Calculations with r2SCAN in the unnamed plane-wave code gave the band gap and maximum atomic spin moment of the 9 sheets that contain bromine in this table. A separate method, PBEsol, was used to relax the structures first.

```
crystal    band gap (eV)  max. spin moment of an atom (μB)
CrIBr2             1.949                              2.85
MnFeBr4            0.000                              4.46
MnCrS2Br2          0.000                              3.72
Cr2I5Br            1.683                              2.89
CrCoS2Br2          0.152                              2.65
Cr2IBr5            2.056                              2.83
CrNiS2Br2          0.000                              2.66
VPd5Br2            0.000                              1.45
CrBr3              2.314                              2.81
```

Those that contain iodine, 3 in all, average 1.896 eV in band gap. The remaining crystals average 0.411 eV. Here the maximum atomic spin moment does not follow the band gap in any clear pattern.